Below are the formation energy and volume per atom of 14 crystals of four elements. All values come from PBE calculations run in ABINIT. Volumes from PBE are usually a little larger than measured ones, so the densities are slightly too low.

```
crystal      structure  formation energy (eV/atom)  volume per atom (Å³)
Ba2ScTaO6       P4/mmm                       -3.12                  14.3
MgCdC2O6           R-3                       -1.70                  10.7
ScTiTaO6        P4_2nm                       -3.11                  11.6
Al2Ga4Sb3P3      P-4m2                       -0.26                  25.2
Ga4SbAsP2           Cm                       -0.30                  23.7
CdHgSeS           P3m1                       -0.39                  28.4
Hf2TiCN2          P3m1                       -1.48                  11.4
Ti2SiSnO8        I-4m2                       -2.30                  11.1
YGa3B4O12          R32                       -2.34                   9.9
GeSnSeS         P4/mmm                       -0.26                  24.2
AlGaAsN           Pmm2                       -0.33                  16.6
Zn4TeSeS2         P3m1                       -0.65                  23.3
Ba2HfTiO6       P4/mmm                       -3.19                  13.9
ZrHfSi2O8        I-4m2                       -3.13                  11.1
```

Crystals with a higher formation energy mostly have a larger volume per atom as well. Compare MgCdC2O6 and Ba2HfTiO6: the formation energy is -1.70 eV/atom for MgCdC2O6 and -3.19 eV/atom for Ba2HfTiO6, while the volume per atom is 10.7 Å³ and 13.9 Å³. So the crystal with the higher formation energy here has the smaller volume per atom. Splitting the table gives a mean volume per atom of 25.3 Å³ for the 3 crystals that contain selenium and 14.5 Å³ for all others.